Table of formation energy, band gap and volume per atom for crystals that contain oxygen

The table below lists the formation energy, band gap and volume per atom of 9 crystals that contain oxygen, all calculated with PBE in CP2K 2026.2.

\begin{tabular}{lrrrr}
\hline
crystal & structure & formation energy (eV/atom) & band gap (eV) & volume per atom (Å³) \\
\hline
AlInCu2W4O16 & C2 & -1.9589 & 0.90 & 11.45 \\
ZrHfTi2O8 & Imm2 & -3.2275 & 2.26 & 11.70 \\
Ti2SnPbO6 & P4/mmm & -2.1994 & 1.27 & 12.42 \\
Ga3ClO4 & P4/mmm & -1.2199 & 0.00 & 13.25 \\
Ca2HfSnO6 & P4mm & -2.6623 & 2.99 & 13.90 \\
ZrHf3O8 & C222 & -3.5593 & 4.23 & 14.05 \\
Ca2NbBiO6 & P4/mmm & -2.0726 & 0.00 & 15.41 \\
Rb2Zr2O5 & P4/mmm & -2.6789 & 1.91 & 17.29 \\
BaBiO3 & C2/m & -1.7792 & 0.00 & 17.54 \\
\hline
\end{tabular}

Here the volume per atom and the band gap appear to be largely unrelated. Of all entries, AlInCu2W4O16 has the smallest volume per atom at 11.45 Å³, whereas BaBiO3 reaches 17.54 Å³, the largest volume per atom listed. In general, PBE yields band gaps smaller than the measured ones.